### Mean nearest-neighbour distance and work function across films that contain germanium

The table below lists mean nearest-neighbour distance and work function for 10 films that contain germanium, all calculated with PBE in VASP 6.6.1.

| crystal | crystal structure | film | mean nearest-neighbour distance (Å) | work function (eV) |
|---|---|---|---|---|
| GeSn(010) | – | 8 Å, Ge at the surface | 2.7263 | 4.209 |
| YPdGe(110) | half-Heusler | 11.4 Å | 2.6757 | 3.451 |
| W3Si4Ge2(001) | – | 12 Å, Ge at the surface | 2.6191 | 4.446 |
| WSiGe(100) | Cmmm | 7.0 Å | 2.5603 | 4.367 |
| TiPtGe(110) | half-Heusler | 6.4 Å | 2.5410 | 4.284 |
| Ir2SiGe(100) | P2_1 | 4.8 Å | 2.4661 | 4.684 |
| Ru2SiGe(001) | P2_1 | 14.5 Å | 2.4158 | 4.523 |
| NiRuSiGe(001) | P2_1 | 9.5 Å | 2.3741 | 4.660 |
| Cu2GeSe3(010) | Imm2 | 5.9 Å | 2.3668 | 4.888 |
| Co2SiGe(001) | P2_1 | 4.5 Å | 2.2925 | 4.577 |

The work function of Cu2GeSe3(010) is largest in the table at 4.888 eV, while that of YPdGe(110) is smallest at 3.451 eV. There is a general tendency for a larger mean nearest-neighbour distance to come with a smaller work function. Not every pair follows it. For W3Si4Ge2(001) the mean nearest-neighbour distance is 2.6191 Å and for TiPtGe(110) it is 2.5410 Å, but the work function of W3Si4Ge2(001) (4.446 eV) is larger than that of TiPtGe(110) (4.284 eV).